Results for crystals that contain hydrogen: formation energy and Fermi velocity

The table lists 6 crystals that contain hydrogen with their formation energy and Fermi velocity. We calculated these values with LDA, using CP2K. Unlike the other columns, the mean atomic mass comes from the formula.

| crystal | mean atomic mass (u) | formation energy (eV/atom) | mean Fermi velocity (×10⁵ m/s) |
|---|---|---|---|
| CaScSiH (P-6m2) | 28.5 | -0.531 | 4.105 |
| NiH (rock salt) | 29.9 | -0.235 | 4.492 |
| ZrH (P4_2/mmc) | 46.1 | -0.604 | 3.764 |
| TiMoH (Cm) | 48.3 | -0.296 | 4.163 |
| VMoH (Cm) | 49.3 | -0.220 | 5.524 |
| ZrMoH (Amm2) | 62.7 | -0.229 | 5.286 |

- VMoH has the highest formation energy in the table, at -0.220 eV/atom. ZrH has the lowest, at -0.604 eV/atom.
- Sorting the crystals by Fermi velocity gives exactly the same order as sorting them by formation energy.
- A similar Fermi velocity does not imply a similar formation energy here. CaScSiH and TiMoH have Fermi velocities of 4.105 ×10⁵ m/s and 4.163 ×10⁵ m/s but formation energies of -0.531 eV/atom and -0.296 eV/atom.
- Averaged over the 3 crystals that contain molybdenum, the formation energy is -0.248 eV/atom. The other crystals give a mean of -0.457 eV/atom.